### Calculated volume per atom, band gap and density of states near the Fermi level of crystals that contain aluminium

This table gives the volume per atom, band gap and density of states near the Fermi level of 9 crystals that contain aluminium. The values come from r2SCAN calculations run in VASP. The mean atomic mass is not a result of the calculations. It follows from the formula.

```
crystal,structure,volume per atom (Å³),mean atomic mass (u),band gap (eV),DOS within 0.2 eV of the Fermi level (states/eV per atom)
NbAl2,fluorite,20.11,49,0.000,0.98
AlMo4P2C,P-3m1,14.12,61,0.000,0.69
Mn2AlGaSn2,P4mm,18.58,74,0.000,0.50
Al2WMo,C2/m,15.15,83,0.000,0.48
Al2In,CdI2 type,19.46,56,0.000,0.41
Al4Co2Ni,Cm,12.21,41,0.000,0.37
Al3CuAg,P3m1,16.05,50,0.000,0.25
AlRh,CsCl type,13.23,65,0.000,0.24
AlBC,P-6m2,9.54,17,0.000,0.16
```

A larger volume per atom tends to go with a higher density of states near the Fermi level. The rule does not hold for every pair. Al2In and AlMo4P2C form an exception. The volume per atom of Al2In is 19.46 Å³, against 14.12 Å³ for AlMo4P2C. The density of states near the Fermi level of Al2In is 0.41 states/eV per atom, which is lower than the 0.69 states/eV per atom of AlMo4P2C.